This table collects calculated mean nearest-neighbour distance, formation energy and maximum zone-centre phonon frequency without LO shift for 18 crystals of space group P3m1. The calculations used PET-OMat-S and were carried out in UPET.

```
crystal	mean nearest-neighbour distance (Å)	formation energy (eV/atom)	max. phonon at Γ, no LO shift (cm⁻¹)
CrW3N4	1.94	-0.252	708
Ta2NbN3	2.00	-0.750	666
YGa3N4	2.00	-0.643	690
Mg3Cu3SeS5	2.34	-0.720	376
AlNi2Cu	2.44	-0.342	322
Fe6Si3SnPb2	2.45	0.043	417
Co5Ni2Cu	2.46	0.021	283
Ta2NbCo8Mo	2.48	-0.143	364
AlCoCu2	2.50	-0.027	334
Al6NiPt3	2.51	-0.892	378
CuAgRh	2.66	0.138	219
In2SbP	2.66	-0.112	275
Pt7Rh3	2.74	0.051	212
MgZn2Pb3Te6	2.88	-0.406	241
BaSrZnAs2	2.92	-0.813	179
Cd2PbTe3	2.92	-0.372	135
Ag2AuSn	2.92	0.035	148
Ba3SiSe	3.27	-0.757	211
```

- CuAgRh shows the highest formation energy in the table (0.138 eV/atom). The lowest formation energy belongs to Al6NiPt3 (-0.892 eV/atom).
- No consistent trend links the formation energy to the maximum zone-centre phonon frequency without LO shift across these crystals.
- The formation energy is almost equal for Ta2NbN3 and Ba3SiSe, at -0.750 eV/atom and -0.757 eV/atom. Their maximum zone-centre phonon frequency without LO shift differs clearly, with 666 cm⁻¹ against 211 cm⁻¹.
- Crystals that contain cobalt, 3 in total, average -0.050 eV/atom in formation energy, compared with -0.386 eV/atom for the remaining ones.